The distance to the site's neighbours, density of states near the Fermi level and change in volume per atom of tin-doped crystals that contain vanadium

For 6 tin-doped crystals that contain vanadium, the table gives the distance to the site's neighbours, density of states near the Fermi level and change in volume per atom as r2SCAN calculations in the unnamed plane-wave code yield them.

| crystal | crystal structure | defect | mean distance to neighbours (Å) | DOS within 0.4 eV of the Fermi level (states/eV per atom) | change in volume (%) |
|---|---|---|---|---|---|
| V5S4 | I4/m | Sn-doped, cell of 27 atoms | 2.66 | 0.7 | 4.250 |
| V2O3 | R-3c | Sn-doped, cell of 40 atoms | 2.07 | 0.4 | 1.865 |
| TaV2 | cubic Laves | Sn-doped, cell of 24 atoms | 3.03 | 1.1 | 0.695 |
| Ti3VSi2Ge2 | Pmmm | Sn-doped, cell of 32 atoms | 2.84 | 0.6 | 1.560 |
| V3Ge | Pm-3n | Sn-doped, cell of 32 atoms | 2.74 | 1.2 | 1.682 |
| VO2 | P4_2/mnm | Sn-doped, cell of 24 atoms | 2.04 | 0.4 | 3.209 |

Sn-doped TaV2 has the smallest change in volume per atom of the set and Sn-doped V5S4 the largest, with 0.695 % and 4.250 %. Crystals with a larger distance to the site's neighbours tend to have a smaller change in volume per atom. Sn-doped V5S4 and Sn-doped V2O3 run against this trend: Sn-doped V5S4 has the larger distance to the site's neighbours (2.66 Å against 2.07 Å), yet its change in volume per atom is larger, 4.250 % against 1.865 %.